### Films that contain copper: work function and density of states near the Fermi level

Listed below are the work function and density of states near the Fermi level of 14 films that contain copper, as calculated in GPAW 26.7.0 with local orbitals with PBE.

```
crystal         crystal structure                     film  work function (eV)  DOS within 0.2 eV of the Fermi level (states/eV per atom)
Cu2PBr(11-20)                 R3m                    3.6 Å               4.470                                                      0.474
CuPt(10-10)                  R-3m                    5.5 Å               5.060                                                      0.803
Al2Cu(100)                 I4/mcm                    6.1 Å               4.471                                                      0.410
Cu2Pt(001)                      –  11 Å, Pt at the surface               5.702                                                      0.660
MgTiCu2(110)               P4/mmm                    6.6 Å               4.045                                                      0.907
CuSe2(110)                   Pa-3                    8.7 Å               4.871                                                      0.533
Al4CuPt(100)                 I422                    6.1 Å               4.325                                                      0.444
CuS(001)                     Cmcm                   13.7 Å               3.037                                                      0.228
CuAuSn2(11-20)              P-3m1                    4.3 Å               4.259                                                      0.561
ScCu2IN2(100)               I-4m2                    6.1 Å               5.231                                                      0.550
Zr2CuOs(110)               P4/mmm                    9.2 Å               3.963                                                      0.791
Zn2Cu3(001)                  Immm                    6.7 Å               4.141                                                      0.277
Al2CoCu(110)                 Cmme                    4.2 Å               4.498                                                      0.751
Cu2Pd(001)                      –  11 Å, Pd at the surface               5.151                                                      0.490
```

Within this table, the work function and the density of states near the Fermi level show no clear relation to each other. A similar work function, 4.471 eV for Al2Cu(100) and 4.498 eV for Al2CoCu(110), does not imply a similar density of states near the Fermi level: the values are 0.410 states/eV per atom and 0.751 states/eV per atom. Among these crystals, the density of states near the Fermi level is highest for MgTiCu2(110) (0.907 states/eV per atom) and lowest for CuS(001) (0.228 states/eV per atom).